The table below lists the gap between filled and empty levels and defect formation energy of 12 point defects in crystals that contain hafnium, which we calculate with PBEsol in SIESTA.

```
crystal     crystal structure                                                                  defect  gap between filled and empty levels (eV)  defect formation energy (eV)
ZrHfSi2O8               I-4m2                                        O interstitial, cell of 37 atoms                                      3.61                          2.04
Ca6HfO8                 Fm-3m                                        O interstitial, cell of 31 atoms                                      3.48                          0.61
Hf2SiGeO8                 I-4                       Si-on-Hf antisite (site 1 of 2), cell of 24 atoms                                      2.50                          5.74
HfO2                   P2_1/c                               O vacancy (4-fold site), cell of 23 atoms                                      1.27                          1.07
ZrHfO4                  P-4m2                                       Hf interstitial, cell of 25 atoms                                      0.85                          3.43
HfPtSi                   Pnma                                        H interstitial, cell of 25 atoms                                      0.00                          0.13
Hf3GeO8                 P-4m2                              Hf vacancy (site 1 of 2), cell of 23 atoms                                      0.00                         18.63
SrHfSb2Te2               Pmm2  Hf vacancy, −0.75% biaxial strain in the (100) plane, cell of 23 atoms                                      0.00                          2.83
HfWTe3S                     –                                      S vacancy, sheet, cell of 35 atoms                                      0.00                          3.36
Hf2Te3S3                    –                       Hf vacancy (7-fold site), sheet, cell of 31 atoms                                      0.00                          4.61
Hf2SiSnO8               I-4m2                              Hf vacancy (4-fold site), cell of 23 atoms                                      0.00                         17.19
ZrHfSO3                  Pmm2                                       Zr interstitial, cell of 25 atoms                                      0.00                          0.23
```

The table places the Hf vacancy in Hf3GeO8 at one end of the defect formation energy range, with 18.63 eV, and the H interstitial in HfPtSi at the other, with 0.13 eV. We find no clear link between gap between filled and empty levels and defect formation energy in these data.

Each defect is neutral, and its energy counts atoms exchanged with the pure elements.